# The band gap and effective electron mass of crystals that contain antimony

We look at the band gap and effective electron mass of 7 crystals that contain antimony. The numbers are calculated, not measured. The method is RPBE, and the program is GPAW 26.7.0. The geometries come from an earlier relaxation with PBEsol. The mean atomic mass is not a calculated result. It follows directly from the formula.

| crystal | mean atomic mass (u) | band gap (eV) | electron mass (mₑ) |
|---|---|---|---|
| Sr2GaSbO6 (Fm-3m) | 46.3 | 1.2 | 0.2 |
| LiSbS2 (R-3m) | 48.2 | 1.0 | 0.3 |
| TaSbO5 (Amm2) | 54.7 | 1.4 | 0.5 |
| Al6Sb5As (Pm) | 70.5 | 0.8 | 0.1 |
| Al3InSb2As2 (Pm) | 73.6 | 0.7 | 0.1 |
| ScGaSb2 (P3m1) | 89.5 | 0.5 | 0.7 |
| InAlSb2 (P3m1) | 96.3 | 0.6 | 0.1 |

Crystals with a larger band gap mostly have a lower mean atomic mass. This is a tendency, not a strict rule. Compare TaSbO5 with Sr2GaSbO6. The band gap of TaSbO5 is larger, 1.4 eV against 1.2 eV. But the mean atomic mass of TaSbO5 is higher, 54.7 u against 46.3 u. Of all crystals in the table, TaSbO5 has the largest band gap, at 1.4 eV. The smallest band gap belongs to ScGaSb2, at 0.5 eV.